### Computed formation energy, net spin moment per atom and density for a set of crystals that contain hafnium

Calculations with PBEsol in VASP 6.6.1 give the formation energy, net spin moment per atom and density of the 6 crystals that contain hafnium listed below.

```
crystal	structure	formation energy (eV/atom)	net moment per atom (μB)	density (g/cm³)
HfTi2VS8	P2/m	-1.1753	0.070	4.394
HfCr2N3	I4/mmm	-0.9932	0.884	9.210
Ba2HfVS6	P-3m1	-1.6482	0.035	5.185
HfMnSi	Pnma	-0.7414	0.476	9.921
ScHfMn4	F-43m	-0.2336	0.306	9.123
HfFePb	P-62m	0.1370	0.423	13.290
```

The formation energy ranges from -1.6482 eV/atom for Ba2HfVS6 to 0.1370 eV/atom for HfFePb. Crystals with a higher formation energy mostly have a higher density as well. The tendency does not hold for HfTi2VS8 and Ba2HfVS6. The formation energy of HfTi2VS8 is higher (-1.1753 eV/atom against -1.6482 eV/atom), but its density is lower (4.394 g/cm³ against 5.185 g/cm³).